Calculated band gap and effective electron mass of crystals that contain gallium

Calculations with PBEsol+D3(BJ) in SIESTA were carried out for 10 crystals that contain gallium, and the resulting band gap and effective electron mass are tabulated below. The calculations were performed on structures previously relaxed with PBE. No calculation is needed for the mean atomic mass, which is determined by the formula of each crystal. Band gaps calculated with PBEsol+D3(BJ) are usually smaller than measured ones. Calculations of this kind do not show whether all of these crystals can be made, and some of them exist only on paper.

```
crystal     structure  mean atomic mass (u)  band gap (eV)  electron mass (mₑ)
CsGaBrF2         Imm2                 64.11           3.13               0.893
Al3GaInAs5        R3m                 64.01           0.34               0.048
AlGa2In3P6         Cm                 58.06           0.83               0.101
AlGa2In3N6         Cm                 49.58           0.61               0.089
Al2Ga2AsP3       Fmm2                 45.16           1.35               0.339
AlGaIn2O6       P-6m2                 42.23           1.47               0.212
AlGaIn2O6          R3                 42.23           1.84               0.207
Al3GaIn2N6       P3m1                 38.70           1.06               0.169
AlGa2InO6          R3                 37.72           2.25               0.222
Al2GaInO6          R3                 33.45           2.86               0.271
```

The effective electron mass ranges from 0.048 mₑ for Al3GaInAs5 to 0.893 mₑ for CsGaBrF2. On the whole, a larger effective electron mass is accompanied by a larger band gap, though some exceptions occur. If Al2Ga2AsP3 is compared with AlGaIn2O6 (R3), the tendency is seen to be reversed. The effective electron mass of Al2Ga2AsP3 (0.339 mₑ) is larger than that of AlGaIn2O6 (R3) (0.207 mₑ), whereas its band gap (1.35 eV) is smaller than that of AlGaIn2O6 (R3) (1.84 eV).